Effective hole mass and band gap of crystals that contain tellurium

The effective hole mass and band gap in this table were calculated for 19 crystals that contain tellurium with r2SCAN+rVV10. The calculations were run in VASP. The calculations start from structures that had been relaxed beforehand with rev-vdW-DF2.

\begin{tabular}{lrrr}
\hline
crystal & structure & hole mass (mₑ) & band gap (eV) \\
\hline
Ge2BiAsTe5 & P3m1 & 0.05 & 0.31 \\
Sn2BiSb3Te8 & Pm & 0.06 & 0.30 \\
SnBiSbTe4 & P2\_1/m & 0.07 & 0.39 \\
Ge2Bi3SbTe8 & Pm & 0.08 & 0.55 \\
ScGe2SbTe5 & P3m1 & 0.09 & 0.35 \\
ScGeBiTe4 & R3m & 0.20 & 0.83 \\
Ge3SnTe2Se2 & Pm & 0.21 & 0.39 \\
Sn4TeSe2S & Pm & 0.25 & 0.66 \\
GeBiSbTe4 & Cm & 0.31 & 0.32 \\
Ge2Bi3SbTe8 & Cm & 0.41 & 0.41 \\
CdPbTe2 & P-3m1 & 0.51 & 0.38 \\
Ge3SnTe2S2 & Pm & 0.78 & 0.62 \\
Ge3SnTeSeS2 & Pm & 0.94 & 0.46 \\
MoTeSe & P-6m2 & 0.96 & 0.61 \\
MoTeSe & P6\_3mc & 1.09 & 0.76 \\
Mo2TeSe3 & P3m1 & 1.16 & 0.78 \\
WMoTe4 & Cc & 1.33 & 0.92 \\
Y2Ge2Te5 & P-3m1 & 1.56 & 0.98 \\
FeTe2C2N2 & C2/m & 2.07 & 1.14 \\
\hline
\end{tabular}

Of all entries, Ge2BiAsTe5 has the smallest effective hole mass at 0.05 mₑ, and FeTe2C2N2 the largest at 2.07 mₑ. The band gap and the effective hole mass tend to rise together: a larger band gap usually comes with a larger effective hole mass. For ScGeBiTe4 (band gap 0.83 eV, effective hole mass 0.20 mₑ) and Ge3SnTeSeS2 (band gap 0.46 eV, effective hole mass 0.94 mₑ), the tendency fails: the larger band gap belongs to ScGeBiTe4, yet its effective hole mass is smaller. Averaged over the 7 crystals that contain bismuth, the effective hole mass is 0.17 mₑ, compared with 0.91 mₑ for the rest.